For 13 crystals of four elements I calculated formation energy and maximum atomic spin moment with r2SCAN. The runs were done in the unnamed plane-wave code, and the results are in the table.

```
crystal,formation energy (eV/atom),max. spin moment of an atom (μB)
V2Co4SiGe3 (Amm2),-0.024,2.260
KErZnH6 (P3m1),-0.274,2.835
GaInCuO4 (R3m),-1.548,0.686
SrRu2PbO6 (Pmn2_1),-1.594,1.116
Ba2RuBO6 (Fm-3m),-1.778,1.613
Sr2NiTeO6 (I4/m),-2.134,1.668
Ba2FeMoO6 (Fm-3m),-2.582,3.740
Ca2LaRuO6 (R-3),-2.619,1.642
Sr2TiRuO6 (I4/m),-2.770,1.123
GdYCuO4 (Cmcm),-2.913,6.910
Ba2Al3FeO8 (P3),-3.003,3.806
Ti2NbVO8 (Immm),-3.063,1.443
La2TiNiO6 (Fm-3m),-3.142,1.621
```

The largest maximum atomic spin moment in the table belongs to GdYCuO4 (6.910 μB), the smallest to GaInCuO4 (0.686 μB). Formation energy and maximum atomic spin moment show no clear relation in this table. Not all of these crystals are necessarily makeable. The calculations don't address that, and some exist only on paper.